# The volume per atom, formation energy and effective electron mass of crystals that contain gallium

This table brings together 12 crystals that contain gallium and their volume per atom, formation energy and effective electron mass. The numbers come from PBEsol calculations run in GPAW. We did not calculate the mean atomic mass. It is simply worked out from the chemical formula.

| crystal | structure | volume per atom (Å³) | formation energy (eV/atom) | electron mass (mₑ) | mean atomic mass (u) |
|---|---|---|---|---|---|
| AlGa5As6 | Cm | 23.02 | -0.33 | 0.04 | 68.76 |
| Ga4Ge2SeS | I-4 | 23.04 | -0.29 | 0.04 | 66.90 |
| GaAgSeS | Cc | 22.74 | -0.46 | 0.09 | 72.16 |
| Ga2Cu2SeS3 | C2 | 19.32 | -0.57 | 0.09 | 55.21 |
| GaN | wurtzite | 11.83 | -0.53 | 0.15 | 41.87 |
| AlGaS3 | R3c | 17.63 | -0.85 | 0.17 | 38.58 |
| Al2Ga2Se3S3 | Cm | 20.36 | -0.73 | 0.18 | 52.65 |
| GaInO3 | P6_3/mmc | 11.75 | -1.78 | 0.18 | 46.51 |
| Ga2CdS4 | I-4 | 22.37 | -0.70 | 0.21 | 54.30 |
| LiGaS2 | Pmn2_1 | 20.27 | -0.94 | 0.30 | 35.20 |
| LiGaSeS | P2/c | 17.56 | -0.86 | 0.37 | 46.92 |
| AlGaTeS2 | P4_3 | 25.16 | -0.71 | 0.45 | 57.69 |

Looking down the volume per atom column, the largest value belongs to AlGaTeS2 (25.16 Å³) and the smallest to GaInO3 (11.75 Å³). A higher mean atomic mass mostly goes with a larger volume per atom here, although the trend is not strict.

GaAgSeS goes against this: its mean atomic mass is higher than that of AlGaTeS2 (72.16 u against 57.69 u), yet its volume per atom is smaller (22.74 Å³ against 25.16 Å³). Comparing GaInO3 with LiGaS2 gives a further exception. Although GaInO3 has the higher mean atomic mass of the two (46.51 u versus 35.20 u), its volume per atom is smaller: 11.75 Å³ for GaInO3 and 20.27 Å³ for LiGaS2.

A calculation of this kind cannot tell us whether a crystal can be made, and some of the crystals listed here exist only on paper.